Given: the formation energy, mean nearest-neighbour distance and density of 8 crystals of space group C2/m, as calculated with SevenNet-0+D3(BJ) in SevenNet. The mean atomic mass follows directly from the formula and is not a calculated value.

| crystal | formation energy (eV/atom) | mean atomic mass (u) | mean nearest-neighbour distance (Å) | density (g/cm³) |
|---|---|---|---|---|
| YScO3 | -3.5668 | 36 | 2.0949 | 4.5 |
| TiO2 | -3.1020 | 27 | 1.8585 | 3.7 |
| BaHf2O5 | -3.4835 | 72 | 2.0921 | 8.0 |
| Sr2ScTaO6 | -3.3422 | 50 | 2.1120 | 6.3 |
| RbAuI3 | -0.9441 | 133 | 2.8646 | 5.6 |
| Ba2TaBiO6 | -2.6682 | 76 | 2.1823 | 7.9 |
| Sr2CaTeO6 | -2.5419 | 44 | 2.0926 | 5.2 |
| BiBr3 | -1.0099 | 112 | 2.8847 | 5.4 |

The largest mean nearest-neighbour distance belongs to BiBr3, at 2.8847 Å, and the smallest mean nearest-neighbour distance to TiO2, at 1.8585 Å. As a tendency, the mean atomic mass is higher where the mean nearest-neighbour distance is larger. The tendency does not hold for YScO3 against BaHf2O5. With a mean nearest-neighbour distance of 2.0949 Å against 2.0921 Å, YScO3 still has a mean atomic mass of 36 u, which is lower than the 72 u of BaHf2O5.